**Volume per atom, formation energy and net spin moment per atom in crystals that contain chromium from calculations**

I calculated the volume per atom, formation energy and net spin moment per atom of 15 crystals that contain chromium with PBE. The program used was VASP. The results are collected in the table.

```json
[
  {"crystal": "YCr4Fe8 (I4/mmm)", "volume per atom (Å³)": 12.44, "formation energy (eV/atom)": -0.002, "net moment per atom (μB)": 0.80},
  {"crystal": "LaCr6Sn5 (R-3m)", "volume per atom (Å³)": 18.16, "formation energy (eV/atom)": 0.124, "net moment per atom (μB)": 0.16},
  {"crystal": "VCrIrB2 (Cmcm)", "volume per atom (Å³)": 10.03, "formation energy (eV/atom)": -0.541, "net moment per atom (μB)": 0.16},
  {"crystal": "CrRe13B6 (P3m1)", "volume per atom (Å³)": 11.96, "formation energy (eV/atom)": -0.230, "net moment per atom (μB)": 0.00},
  {"crystal": "TiCrC (P3m1)", "volume per atom (Å³)": 11.28, "formation energy (eV/atom)": -0.389, "net moment per atom (μB)": 0.15},
  {"crystal": "Sr2Zn4CrGe (Cmcm)", "volume per atom (Å³)": 22.18, "formation energy (eV/atom)": -0.143, "net moment per atom (μB)": 0.47},
  {"crystal": "Cr4AlAgS8 (F-43m)", "volume per atom (Å³)": 18.47, "formation energy (eV/atom)": -0.730, "net moment per atom (μB)": 0.86},
  {"crystal": "CrAs (NiAs type)", "volume per atom (Å³)": 16.22, "formation energy (eV/atom)": -0.172, "net moment per atom (μB)": 1.24},
  {"crystal": "K6CrRhF12 (R-3m)", "volume per atom (Å³)": 17.74, "formation energy (eV/atom)": -2.581, "net moment per atom (μB)": 0.15},
  {"crystal": "SrCr2Al9 (P6/mmm)", "volume per atom (Å³)": 18.42, "formation energy (eV/atom)": -0.079, "net moment per atom (μB)": 0.00},
  {"crystal": "V7Cr2Ni6 (P2/m)", "volume per atom (Å³)": 11.98, "formation energy (eV/atom)": -0.142, "net moment per atom (μB)": 0.00},
  {"crystal": "V3CrTe6 (R-3)", "volume per atom (Å³)": 25.06, "formation energy (eV/atom)": -0.288, "net moment per atom (μB)": 0.91},
  {"crystal": "HfCrWC3 (P3m1)", "volume per atom (Å³)": 10.57, "formation energy (eV/atom)": -0.246, "net moment per atom (μB)": 0.32},
  {"crystal": "KLaCr2O6 (P4/mmm)", "volume per atom (Å³)": 11.43, "formation energy (eV/atom)": -2.306, "net moment per atom (μB)": 0.40},
  {"crystal": "La3CrSiGe (Pnma)", "volume per atom (Å³)": 26.85, "formation energy (eV/atom)": -0.445, "net moment per atom (μB)": 0.51}
]
```

The highest formation energy in the table belongs to LaCr6Sn5 (0.124 eV/atom). The lowest formation energy belongs to K6CrRhF12 (-2.581 eV/atom). I could not find a clear trend between the net spin moment per atom and the formation energy in this table. We should note a known trend. PBE tends to overestimate volumes slightly. This makes the densities slightly too low. The calculations say nothing about whether a crystal can be made. Some of the crystals in this list are only on paper.